**Calculated defect formation energy, outward shift of the neighbours and maximum shift of a host atom for cadmium vacancies**

The table lists defect formation energy, outward shift of the neighbours and maximum shift of a host atom for 20 cadmium vacancies, calculated with PBE in VASP 6.6.1.

| crystal | crystal structure | defect | defect formation energy (eV) | mean outward shift of neighbours (Å) | max. shift of a host atom (Å) |
|---|---|---|---|---|---|
| Cd2HgCl6 | – | Cd vacancy, sheet, cell of 26 atoms | 5.0 | 0.27 | 0.771 |
| Li2CdGeO4 | C222_1 | Cd vacancy, cell of 31 atoms | 5.1 | 0.21 | 0.360 |
| CdSnF6 | R-3 | Cd vacancy, cell of 31 atoms | 9.3 | 0.16 | 0.233 |
| Cd3SiO5 | P4/nmm | Cd vacancy (5-fold site), cell of 35 atoms | 4.9 | 0.09 | 0.268 |
| In2CdS4 | spinel | Cd vacancy, cell of 27 atoms | 3.7 | 0.00 | 0.042 |
| Mg5Cd | C2/m | Cd vacancy, cell of 35 atoms | 0.8 | -0.02 | 0.052 |
| Cd6Te2SeS3 | P3m1 | Cd vacancy (site 5 of 6), cell of 35 atoms | 2.8 | -0.03 | 0.319 |
| MgZn2Cd3S6 | Cm | Cd vacancy (site 3 of 3), cell of 23 atoms | 3.9 | -0.04 | 0.152 |
| Al2CdSe4 | spinel | Cd vacancy, cell of 27 atoms | 2.7 | -0.05 | 0.076 |
| Zn2Cd4Se3S3 | P3m1 | Cd vacancy (site 4 of 4), cell of 35 atoms | 3.8 | -0.07 | 0.134 |
| Cd3TeSeS | Imm2 | Cd vacancy (next to 2 S and 2 Se), cell of 29 atoms | 3.2 | -0.08 | 0.195 |
| Al2Cd | I4/mmm | Cd vacancy, cell of 26 atoms | 0.4 | -0.08 | 0.286 |
| Cd4Se3S | P-43m | Cd vacancy, cell of 31 atoms | 3.5 | -0.14 | 0.187 |
| MgZn2CdS4 | P3m1 | Cd vacancy, cell of 31 atoms | 3.7 | -0.15 | 0.180 |
| Zn2CdS3 | P3m1 | Cd vacancy, cell of 23 atoms | 3.5 | -0.15 | 0.195 |
| NaCd3 | Fm-3m | Cd vacancy (next to 8 Cd), cell of 31 atoms | 0.9 | -0.18 | 0.175 |
| Mg2ZnCdTe4 | P3m1 | Cd vacancy, cell of 31 atoms | 2.6 | -0.21 | 0.209 |
| Cd3Te2Se | P3m1 | Cd vacancy (next to 1 Se and 3 Te), cell of 23 atoms | 2.6 | -0.21 | 0.213 |
| ZnCd4Te3S2 | R3m | Cd vacancy (next to 1 S and 3 Te), cell of 29 atoms | 2.2 | -0.30 | 0.366 |
| Zn2Cd2TeS3 | Pmm2 | Cd vacancy (next to 2 S and 2 Te), cell of 31 atoms | 1.8 | -0.30 | 0.595 |

The maximum shift of a host atom is largest for the Cd vacancy in Cd2HgCl6 (0.771 Å) and smallest for the Cd vacancy in In2CdS4 (0.042 Å). The maximum shift of a host atom does not follow the defect formation energy in any clear way here. The defect formation energy hardly separates the Cd vacancy in Cd2HgCl6 (5.0 eV) from the Cd vacancy in Li2CdGeO4 (5.1 eV), while the maximum shift of a host atom does, at 0.771 Å and 0.360 Å. Each defect is neutral, and its energy assumes exchange of atoms with the pure elements.